Here I have collected maximum gap near the Fermi level and outward shift of the neighbours for 9 point defects in crystals that contain cadmium. All values were calculated with PBEsol, using Quantum ESPRESSO 7.5.

```json
[
  {"crystal": "Cd2TeSe", "crystal structure": "P-4m2", "defect": "Cd vacancy, cell of 31 atoms", "max. gap near the Fermi level (eV)": 0.51, "mean outward shift of neighbours (Å)": -0.27},
  {"crystal": "MgCdTe2", "crystal structure": "R3m", "defect": "Cd-on-Te antisite (next to 3 Cd and 1 Mg), −2% biaxial strain in the (0001) plane, cell of 28 atoms", "max. gap near the Fermi level (eV)": 0.75, "mean outward shift of neighbours (Å)": -0.17},
  {"crystal": "MgZn4CdO6", "crystal structure": "Cm", "defect": "Mg-on-Zn antisite (site 3 of 4), cell of 24 atoms", "max. gap near the Fermi level (eV)": 0.77, "mean outward shift of neighbours (Å)": 0.00},
  {"crystal": "ZnCd2Te3", "crystal structure": "I-4m2", "defect": "Te-on-Zn antisite, cell of 30 atoms", "max. gap near the Fermi level (eV)": 0.83, "mean outward shift of neighbours (Å)": 0.33},
  {"crystal": "Zn5CdO6", "crystal structure": "R3", "defect": "O vacancy (site 1 of 4), cell of 23 atoms", "max. gap near the Fermi level (eV)": 0.86, "mean outward shift of neighbours (Å)": -0.15},
  {"crystal": "Cd2SeS", "crystal structure": "P3m1", "defect": "Cd vacancy (next to 3 S and 1 Se), cell of 35 atoms", "max. gap near the Fermi level (eV)": 0.88, "mean outward shift of neighbours (Å)": -0.12},
  {"crystal": "ZnCdSn2O6", "crystal structure": "R3", "defect": "Cd-on-Zn antisite, cell of 40 atoms", "max. gap near the Fermi level (eV)": 1.27, "mean outward shift of neighbours (Å)": 0.10},
  {"crystal": "Ga2CdO4", "crystal structure": "spinel", "defect": "Cd vacancy, cell of 27 atoms", "max. gap near the Fermi level (eV)": 1.57, "mean outward shift of neighbours (Å)": 0.04},
  {"crystal": "Sc2CdO4", "crystal structure": "spinel", "defect": "Sc vacancy, cell of 27 atoms", "max. gap near the Fermi level (eV)": 2.61, "mean outward shift of neighbours (Å)": 0.26}
]
```

Crystals with a larger outward shift of the neighbours tend to have a larger maximum gap near the Fermi level as well, though not in every case. The Te-on-Zn antisite in ZnCd2Te3 and the Cd vacancy in Ga2CdO4 go against this tendency. The Te-on-Zn antisite in ZnCd2Te3 has the larger outward shift of the neighbours (0.33 Å against 0.04 Å), yet its maximum gap near the Fermi level is smaller (0.83 eV against 1.57 eV). A further exception is the Mg-on-Zn antisite in MgZn4CdO6 compared with the O vacancy in Zn5CdO6. Although the Mg-on-Zn antisite in MgZn4CdO6 has a larger outward shift of the neighbours (0.00 Å versus -0.15 Å), its maximum gap near the Fermi level of 0.77 eV is smaller than the 0.86 eV found for the O vacancy in Zn5CdO6. The 5 crystals that contain oxygen have a mean maximum gap near the Fermi level of 1.42 eV, the others one of 0.74 eV. The Sc vacancy in Sc2CdO4 has the largest maximum gap near the Fermi level here, at 2.61 eV, and the Cd vacancy in Cd2TeSe the smallest, at 0.51 eV.